### Formation energy and band gap across crystals of space group Cm

Calculated formation energy and band gap for 14 crystals of space group Cm follow. Method: PBE, program: VASP. Mean atomic mass is not a calculated result. It follows from the formula.

| crystal | mean atomic mass (u) | formation energy (eV/atom) | band gap (eV) |
|---|---|---|---|
| Si7GeSn3C3 | 47 | 0.48 | 0.0 |
| Zr4Ti2NbMoSi8 | 55 | -0.72 | 0.0 |
| AlGa2Sb3 | 89 | -0.15 | 0.0 |
| GeSnSb2Se5 | 92 | -0.26 | 0.0 |
| Al2GaBP4 | 32 | -0.21 | 0.4 |
| Al2Ga6As7P | 64 | -0.39 | 0.6 |
| Mg4ZnHg3Te6Se2 | 105 | -0.59 | 0.6 |
| Al3GaB2P6 | 30 | -0.34 | 0.7 |
| YAl3In4N8 | 46 | -0.58 | 0.9 |
| Al2In3AsP4 | 60 | -0.36 | 1.1 |
| Al5GaAs6 | 55 | -0.46 | 1.1 |
| YAlGaN3 | 38 | -1.10 | 2.4 |
| Ca3Ti2SnO9 | 32 | -2.79 | 2.8 |
| Y2VInO7 | 41 | -2.76 | 3.0 |

Crystals with a larger band gap mostly have a lower formation energy. Compare Al3GaB2P6 and Zr4Ti2NbMoSi8: band gap is 0.7 eV and 0.0 eV, formation energy is -0.34 eV/atom and -0.72 eV/atom. So Al3GaB2P6 has the larger band gap but the higher formation energy.